Calculated volume per atom and density of crystals of space group P6_3/mmc

For 13 crystals of space group P6_3/mmc, the volume per atom and density were calculated in VASP with PBE. The results are tabulated here. The mean atomic mass requires no calculation beyond the formula.

| crystal | volume per atom (Å³) | density (g/cm³) | mean atomic mass (u) |
|---|---|---|---|
| GeBi3 | 29.14 | 9.96 | 174.89 |
| LaC | 23.88 | 5.25 | 75.46 |
| Sc4Al | 23.24 | 2.96 | 41.36 |
| Li3Lu | 22.30 | 3.65 | 48.95 |
| CaLi3P | 20.66 | 1.48 | 18.37 |
| SiGe2 | 17.99 | 5.33 | 57.78 |
| YN | 17.23 | 4.96 | 51.46 |
| W3Se | 16.98 | 15.41 | 157.62 |
| Al4Cu | 15.67 | 3.63 | 34.29 |
| InCu2 | 15.61 | 8.58 | 80.64 |
| Rh2Ir | 14.25 | 15.46 | 132.68 |
| AlC | 12.25 | 2.64 | 19.50 |
| SiN2 | 11.66 | 2.66 | 18.70 |

- Where the density is higher, the mean atomic mass is usually higher too.
- Rh2Ir has a higher density than GeBi3 (15.46 g/cm³ against 9.96 g/cm³). Its mean atomic mass is nevertheless lower: 132.68 u against 174.89 u.
- Volume per atom 29.14 Å³ for GeBi3, 14.25 Å³ for Rh2Ir. This difference accounts for the lower density of GeBi3, whose atoms are heavier.
- CaLi3P sits at the bottom in density with 1.48 g/cm³. Rh2Ir sits at the top with 15.46 g/cm³.